This table covers 11 films with (001) faces that contain phosphorus. For each crystal it gives the work function and surface energy. The values come from calculations with r2SCAN, run in the unnamed code.

```
crystal       crystal structure    film  work function (eV)  surface energy (J/m²)
NbNi4P2(001)           P4_2/mnm   5.3 Å                4.72                   2.17
CoP2(001)                P2_1/c  10.2 Å                5.21                   1.38
YP5(001)                 P2_1/m  15.5 Å                3.88                   1.58
NbPSe(001)                 Immm  18.6 Å                5.17                   1.08
YP(001)               rock salt  14.0 Å                3.99                   0.81
RuP3(001)                   P-1   3.6 Å                5.18                   1.47
NbPS(001)                  Immm  12.0 Å                5.29                   1.32
MgCu4P2(001)           P4_2/mnm   3.7 Å                4.16                   0.83
WP(001)                    Pnma  12.5 Å                4.88                   2.32
CuPSe(001)                 Pnma   5.4 Å                4.93                   0.97
InP(001)              rock salt  16.4 Å                4.72                   0.47
```

The work function does not follow the surface energy in any clear way here. The surface energy ranges from 0.47 J/m² for InP(001) to 2.32 J/m² for WP(001).